Minimum optical phonon frequency, maximum zone-centre phonon frequency without LO shift, density and volume per atom of crystals of space group Pmm2

Calculated minimum optical phonon frequency, maximum zone-centre phonon frequency without LO shift, density and volume per atom are given for 15 crystals of space group Pmm2. The calculations were done with MACE-MPA-0 in MACE.

| crystal | min. optical phonon at Γ (cm⁻¹) | max. phonon at Γ, no LO shift (cm⁻¹) | density (g/cm³) | volume per atom (Å³) |
|---|---|---|---|---|
| W2SiC | 71 | 372 | 12.76 | 13.3 |
| Ta3Nb3Sn2 | 62 | 158 | 11.71 | 18.8 |
| Al2Cd3Pt3 | 45 | 363 | 11.18 | 18.1 |
| HfFeCoNi | 112 | 205 | 10.55 | 13.8 |
| TiWC2 | 161 | 601 | 10.15 | 10.5 |
| Co6NiRh | 101 | 281 | 9.34 | 11.4 |
| Zr4Hf3Sn | 44 | 123 | 9.33 | 22.7 |
| ZnIn2Pd | 57 | 159 | 8.63 | 19.3 |
| ZrTiTa2O8 | -172 | 630 | 8.00 | 10.9 |
| Hf2TiVSi4 | -47 | 368 | 7.35 | 16.1 |
| Sr2HfPbO6 | -46 | 695 | 7.24 | 15.1 |
| Ba2HfTiO6 | -234 | 705 | 6.99 | 14.2 |
| CdHgPCl | 47 | 365 | 5.36 | 29.4 |
| YSc6AlN8 | -198 | 641 | 4.45 | 11.6 |
| Na2Ag2BrCl3 | 19 | 177 | 3.91 | 23.8 |

Crystals with a higher minimum optical phonon frequency mostly have a higher density as well. This is a tendency, not a strict rule. One exception is CdHgPCl compared with ZrTiTa2O8: CdHgPCl has the higher minimum optical phonon frequency of the two (47 cm⁻¹ against -172 cm⁻¹), yet its density is lower (5.36 g/cm³ against 8.00 g/cm³). Of these crystals, 3 contain oxygen. Their mean minimum optical phonon frequency is -151 cm⁻¹. For the others, it is 40 cm⁻¹. Some phonon frequencies in the table are listed as negative. These are imaginary frequencies, and they show that the structure is unstable in this form.